Below are ionisation energy and electron affinity of 9 sheets that contain selenium. All values come from r2SCAN+D3(BJ) calculations in GPAW.

```
crystal,form,ionisation energy (eV),electron affinity (eV)
TeSeO6,2 layers,9.55,6.5
Hf4TiSe10,2 layers,5.75,5.4
SnSe2,"parallel, Se over a deeper Se",6.30,5.3
PtSeS,4 layers,5.78,5.3
ZrHf4Se10,2 layers,5.89,5.0
Sb4Te5Se,2 layers,4.86,4.3
Ga2In4TeSe5,single layer,5.75,4.2
As2Se3,3 layers,5.56,3.8
GaSe,"turned 180°, Se over Ga",5.74,3.6
```

The ionisation energy and the electron affinity largely follow each other: a higher ionisation energy usually comes with a larger electron affinity. An exception: the ionisation energy of ZrHf4Se10 is higher than that of Hf4TiSe10 (5.89 eV against 5.75 eV), whereas its electron affinity is smaller (5.0 eV against 5.4 eV). Similar ionisation energy does not mean similar electron affinity: Hf4TiSe10 and GaSe have 5.75 eV and 5.74 eV, but 5.4 eV and 3.6 eV. The ionisation energy is highest for TeSeO6, at 9.55 eV, and lowest for Sb4Te5Se, at 4.86 eV.